The following values of volume per atom, Fermi velocity and formation energy for 10 crystals of three elements are calculated, not measured. The calculations used PBE as implemented in VASP 6.6.1. Unlike the other columns, the mean atomic mass is fixed by the formula and was not calculated.

| crystal | structure | volume per atom (Å³) | mean Fermi velocity (×10⁵ m/s) | mean atomic mass (u) | formation energy (eV/atom) |
|---|---|---|---|---|---|
| InAuPd2 | Heusler | 17.186 | 8.8 | 131 | -0.40 |
| TiWSe2 | P-3m1 | 16.913 | 3.8 | 97 | -0.27 |
| AlNiPt | P3m1 | 13.745 | 4.5 | 94 | -0.44 |
| TiAgRu2 | Heusler | 15.143 | 3.1 | 89 | 0.12 |
| NiCuRh | I4mm | 12.505 | 2.7 | 75 | 0.07 |
| MnRu2Si | Heusler | 12.861 | 2.9 | 71 | -0.45 |
| HfCuN2 | P3m1 | 11.909 | 2.4 | 68 | -0.62 |
| MnFeCo2 | I-4m2 | 10.626 | 2.6 | 57 | 0.09 |
| AlCo2Cu | P-6m2 | 11.896 | 2.0 | 52 | 0.00 |
| CoCuC2 | Amm2 | 8.704 | 2.3 | 37 | 0.73 |

InAuPd2 has the highest Fermi velocity in the table, at 8.8 ×10⁵ m/s, while AlCo2Cu has the lowest, at 2.0 ×10⁵ m/s. There is a broad tendency for the mean atomic mass and the Fermi velocity to rise together, with some exceptions. The tendency does not hold for TiWSe2 and AlNiPt. Although TiWSe2 has a higher mean atomic mass (97 u, against 94 u for AlNiPt), its Fermi velocity of 3.8 ×10⁵ m/s is lower than the 4.5 ×10⁵ m/s of AlNiPt.